# Computed values for crystals of three elements: elastic constant C33, mean nearest-neighbour distance and elastic constant C12

With MACE-MPA-0 in MACE 0.3.16, the elastic constant C33, mean nearest-neighbour distance and elastic constant C12 were calculated for 19 crystals of three elements. The results are listed in the table.

| crystal | structure | C33 (GPa) | mean nearest-neighbour distance (Å) | C12 (GPa) |
|---|---|---|---|---|
| AlCo2W | P4/mmm | 396.07 | 2.50 | 169 |
| In2Fe4Co | R-3m | 229.86 | 2.53 | 101 |
| NbMoSi | P3m1 | 241.35 | 2.49 | 100 |
| Al2CS | P-4m2 | 144.65 | 2.07 | 51 |
| ZrTi2Si2 | I4/mmm | 269.61 | 2.53 | 140 |
| LiZnSn2 | P-3m1 | 44.83 | 2.75 | 52 |
| CaLi4N2 | I4_1/amd | 129.83 | 2.02 | 15 |
| Cd2SeS | P-4m2 | 52.86 | 2.62 | 26 |
| Ba2TiO4 | I4/mmm | 183.92 | 2.22 | 68 |
| AlBN2 | P3m1 | 589.29 | 1.64 | 153 |
| MgZn3O4 | P4/mmm | 238.44 | 2.15 | 94 |
| CoPdSi4 | I4_1/amd | 183.70 | 2.36 | 163 |
| TiTaB2 | R-3m | 365.12 | 2.27 | 129 |
| In4SbP3 | I-42m | 78.89 | 2.62 | 50 |
| LiNbO3 | R-3 | 127.88 | 1.97 | 72 |
| SrSi2Sn2 | P-3m1 | 56.43 | 2.82 | 51 |
| Hf3Sn3N8 | R-3m | 274.23 | 2.14 | 116 |
| Fe3Ru3S8 | R-3m | 188.22 | 2.19 | 76 |
| Al8P7N | R3m | 189.89 | 2.29 | 84 |

Of all entries, the elastic constant C12 of AlCo2W is highest (169 GPa). That of CaLi4N2 is lowest (15 GPa). When the crystals are compared, a higher elastic constant C12 is usually matched by a higher elastic constant C33. Against this tendency, the elastic constant C33 of CoPdSi4 (183.70 GPa) is lower than that of NbMoSi (241.35 GPa), although CoPdSi4 has a higher elastic constant C12 (163 GPa against 100 GPa). Averaged over the 3 crystals that contain cobalt, the elastic constant C12 is 144 GPa. Averaged over the others, it is 80 GPa.